**Calculated Young's modulus, elastic constant C33 and Poisson's ratio for crystals that contain palladium**

Below are 7 crystals that contain palladium, each with its Young's modulus, elastic constant C33 and Poisson's ratio as calculated with EAM in LAMMPS 22 Jul 2025.

```
crystal    structure  Young's modulus (GPa)  C33 (GPa)  Poisson's ratio
FeCoPd2       P4/mmm                  159.9        217             0.36
Ni3Pd          P-6m2                  146.0        228             0.33
Ni2Pd         I4/mmm                  145.1        181             0.34
Co2NiPd        P-6m2                  163.0        294             0.34
Fe3Pd3Pt2      P-4m2                  162.2        243             0.37
Ni5Pd          P-3m1                  163.5        228             0.32
Fe2PdPt       P4/mmm                  151.8        199             0.37
```

Crystals with a higher elastic constant C33 mostly have a higher Young's modulus too. Ni3Pd and FeCoPd2 go against this. Ni3Pd has the higher elastic constant C33, 228 GPa to 217 GPa, while its Young's modulus of 146.0 GPa is lower than the 159.9 GPa of FeCoPd2. The Young's modulus ranges from 145.1 GPa for Ni2Pd up to 163.5 GPa for Ni5Pd.